Calculated lattice parameter c, density of states near the Fermi level and maximum zone-centre phonon frequency without LO shift: crystals of space group P4/mmm

Here you find 6 crystals of space group P4/mmm. For each of them, the lattice parameter c, density of states near the Fermi level and maximum zone-centre phonon frequency without LO shift were calculated with optPBE-vdW in VASP, and the table shows the results.

| crystal | c (Å) | DOS within 0.2 eV of the Fermi level (states/eV per atom) | max. phonon at Γ, no LO shift (cm⁻¹) |
|---|---|---|---|
| FeNi | 3.587 | 0.65 | 281.07 |
| InCu2Au | 3.693 | 0.28 | 171.21 |
| SrAgO2 | 3.397 | 0.17 | 528.72 |
| InAg2Au | 4.402 | 0.31 | 134.53 |
| MnIn2 | 2.932 | 0.64 | 226.29 |
| InAuPd2 | 3.931 | 0.17 | 168.14 |

- On the whole, the lattice parameter c falls as the maximum zone-centre phonon frequency without LO shift rises: where the maximum zone-centre phonon frequency without LO shift is higher, the lattice parameter c is mostly smaller.
- One exception is FeNi, whose maximum zone-centre phonon frequency without LO shift of 281.07 cm⁻¹ is higher than the 226.29 cm⁻¹ of MnIn2, whilst its lattice parameter c, 3.587 Å, is larger than 2.932 Å.
- Averaged over the 3 crystals that contain gold, the maximum zone-centre phonon frequency without LO shift comes to 157.96 cm⁻¹. The other crystals average 345.36 cm⁻¹.
- Of all crystals in the table, SrAgO2 has the highest maximum zone-centre phonon frequency without LO shift (528.72 cm⁻¹), and InAg2Au has the lowest maximum zone-centre phonon frequency without LO shift (134.53 cm⁻¹).